### Calculated maximum atomic spin moment and mean nearest-neighbour distance for films with (10-10) faces

We calculated the maximum atomic spin moment and mean nearest-neighbour distance of 7 films with (10-10) faces with PBE in VASP, and the table collects the results.

\begin{tabular}{lrrrr}
\hline
crystal & crystal structure & film & max. spin moment of an atom (μB) & mean nearest-neighbour distance (Å) \\
\hline
MnCdTe2(10-10) & P-3m1 & 14.7 Å & 4.216 & 2.9066 \\
MnBi(10-10) & – & 11 Å, Bi at the surface & 3.649 & 2.8189 \\
MnSb(10-10) & NiAs type & 7.1 Å & 3.422 & 2.7001 \\
Cr3Sb2As(10-10) & – & 10 Å, As at the surface & 3.128 & 2.6555 \\
CoIr(10-10) & NiAs type & 4.6 Å & 1.806 & 2.5189 \\
NiPd(10-10) & R-3m & 5.4 Å & 0.917 & 2.5166 \\
CoPd(10-10) & R-3m & 3.9 Å & 2.073 & 2.4959 \\
\hline
\end{tabular}

Comparing any two crystals, the one with the larger mean nearest-neighbour distance usually has the larger maximum atomic spin moment too. The tendency does not hold for CoIr(10-10) and CoPd(10-10). Although CoIr(10-10) has the larger mean nearest-neighbour distance, 2.5189 Å compared with 2.4959 Å, its maximum atomic spin moment of 1.806 μB is smaller than the 2.073 μB of CoPd(10-10). Among these crystals, CoPd(10-10) has the smallest mean nearest-neighbour distance, 2.4959 Å, while that of MnCdTe2(10-10) is largest, 2.9066 Å.